## Mean nearest-neighbour distance, degree of spin polarisation near the Fermi level and net spin moment per atom of crystals of space group Pm that contain boron

Below are 11 crystals of space group Pm that contain boron with their mean nearest-neighbour distance, degree of spin polarisation near the Fermi level and net spin moment per atom. All values were calculated with PBE using VASP.

<table>
<tr><th>crystal</th><th>mean nearest-neighbour distance (Å)</th><th>degree of spin polarisation (%)</th><th>net moment per atom (μB)</th></tr>
<tr><td>MnCoNi2B4</td><td>1.962</td><td>16.89</td><td>0.09</td></tr>
<tr><td>TiFe3B4</td><td>1.975</td><td>22.57</td><td>0.62</td></tr>
<tr><td>FeCo2NiB4</td><td>1.958</td><td>28.50</td><td>0.03</td></tr>
<tr><td>NdCoNi2B4</td><td>1.995</td><td>30.38</td><td>0.41</td></tr>
<tr><td>NdFe3B4</td><td>1.990</td><td>31.16</td><td>0.77</td></tr>
<tr><td>FeCo3B4</td><td>1.961</td><td>46.93</td><td>0.12</td></tr>
<tr><td>Fe2CoNiB4</td><td>1.960</td><td>55.76</td><td>0.17</td></tr>
<tr><td>Fe3OsB4</td><td>1.976</td><td>57.68</td><td>0.55</td></tr>
<tr><td>Fe3NiB4</td><td>1.958</td><td>62.91</td><td>0.31</td></tr>
<tr><td>MnFe3B4</td><td>1.968</td><td>65.58</td><td>0.69</td></tr>
<tr><td>Fe3CoB4</td><td>1.961</td><td>71.16</td><td>0.43</td></tr>
</table>

MnCoNi2B4 and Fe3CoB4 have nearly the same mean nearest-neighbour distance (1.962 Å and 1.961 Å) but clearly different net spin moment per atom (0.09 μB and 0.43 μB). The tendency is clear but not strict: a larger mean nearest-neighbour distance usually means a larger net spin moment per atom. NdCoNi2B4 and MnFe3B4 do not fit. The mean nearest-neighbour distance is larger for NdCoNi2B4 (1.995 Å against 1.968 Å), while the net spin moment per atom of NdCoNi2B4 is smaller (0.41 μB against 0.69 μB). One more exception: for MnCoNi2B4 the mean nearest-neighbour distance is larger than for Fe3NiB4, 1.962 Å compared with 1.958 Å, but the net spin moment per atom is smaller, 0.09 μB compared with 0.31 μB.

These results say nothing about whether all the crystals can be made, and some are purely hypothetical.